The table lists density of states near the Fermi level and formation energy for 6 crystals of space group Pmn2_1 that contain boron, calculated with PBEsol in Quantum ESPRESSO 7.5.

| crystal | DOS within 0.2 eV of the Fermi level (states/eV per atom) | formation energy (eV/atom) |
|---|---|---|
| CoNiB2 | 0.455 | -0.3726 |
| MnCoB2 | 0.510 | -0.4696 |
| B2AsN | 0.060 | -0.0240 |
| FeCoB2 | 0.608 | -0.4310 |
| ScTaB2 | 0.511 | -0.6833 |
| CoPdB2 | 0.455 | -0.2245 |

The density of states near the Fermi level is highest for FeCoB2, at 0.608 states/eV per atom, and lowest for B2AsN, at 0.060 states/eV per atom. Crystals with a higher density of states near the Fermi level mostly have a lower formation energy. One exception is FeCoB2 compared with MnCoB2: its density of states near the Fermi level is higher (0.608 states/eV per atom against 0.510 states/eV per atom), but its formation energy is higher (-0.4310 eV/atom against -0.4696 eV/atom).